**Crystals that contain niobium, mean nearest-neighbour distance, longitudinal speed of sound and Debye temperature**

This table holds the calculated mean nearest-neighbour distance, longitudinal speed of sound and Debye temperature of 8 crystals that contain niobium. The calculations were done in UPET at the PET-OMat-S level.

| crystal | structure | mean nearest-neighbour distance (Å) | longitudinal speed of sound (km/s) | elastic Debye temperature (K) |
|---|---|---|---|---|
| ZrNb2 | cubic Laves | 2.9455 | 4.6 | 203.16 |
| TaNbC | P3m1 | 2.1942 | 5.6 | 412.48 |
| Ti2Nb4C3 | P-3m1 | 2.1698 | 6.3 | 422.40 |
| ZrHfNbN3 | P-3m1 | 2.2451 | 6.6 | 522.29 |
| TiTaNbN3 | P3m1 | 2.1632 | 6.6 | 506.01 |
| TaNbN2 | Pbcm | 2.2094 | 7.0 | 586.48 |
| Ti4NbN5 | Immm | 2.1237 | 8.9 | 763.74 |
| NbVCN | Pmm2 | 2.1597 | 8.9 | 787.86 |

- Looking at the mean nearest-neighbour distance column, the values range from 2.1237 Å for Ti4NbN5 up to 2.9455 Å for ZrNb2.
- The longitudinal speed of sound and the mean nearest-neighbour distance tend to move in opposite directions: where the longitudinal speed of sound is higher, the mean nearest-neighbour distance is usually smaller.
- An exception: ZrHfNbN3 has a longitudinal speed of sound of 6.6 km/s and TaNbC one of 5.6 km/s, so the longitudinal speed of sound of ZrHfNbN3 is higher. Even so, the mean nearest-neighbour distance of ZrHfNbN3 (2.2451 Å) is larger than that of TaNbC (2.1942 Å).
- TaNbN2 and Ti2Nb4C3 form a further exception: TaNbN2 has the higher longitudinal speed of sound of the two (7.0 km/s against 6.3 km/s), but its mean nearest-neighbour distance is larger than that of Ti2Nb4C3 (2.2094 Å against 2.1698 Å).

Not all of these crystals may be possible to make, and calculations of this kind can't tell us which. Some exist only on paper.